The surface energy and mean nearest-neighbour distance of films with (100) faces from calculation

Below are the surface energy and mean nearest-neighbour distance of 10 films with (100) faces, all calculated with PBE using the unnamed plane-wave code.

| crystal | crystal structure | film | surface energy (J/m²) | mean nearest-neighbour distance (Å) |
|---|---|---|---|---|
| FeCoB2(100) | Pmn2_1 | 9.0 Å | 3.00 | 1.934 |
| LuMnCoSi2(100) | I-4m2 | 3.9 Å | 1.84 | 2.414 |
| TiAl2Ni(100) | I4/mmm | 4.3 Å | 1.37 | 2.572 |
| LuZrAu4(100) | C2/m | 17.8 Å | 1.36 | 2.925 |
| GdCuAs2(100) | P4/nmm | 5.9 Å | 1.14 | 2.626 |
| La4Se3N2(100) | Pnnm | 14.4 Å | 0.95 | 2.547 |
| Cu3Se2(100) | P-42_1m | 9.6 Å | 0.89 | 2.364 |
| LaAgSO(100) | P4/nmm | 8.2 Å | 0.75 | 2.395 |
| Cd5Se4S(100) | Imm2 | 4.3 Å | 0.23 | 2.555 |
| B2Te5(100) | I4/m | 8.0 Å | 0.15 | 2.347 |

The largest mean nearest-neighbour distance in the table belongs to LuZrAu4(100) (2.925 Å), the smallest to FeCoB2(100) (1.934 Å). Across the table, the surface energy and the mean nearest-neighbour distance vary without a clear pattern between them.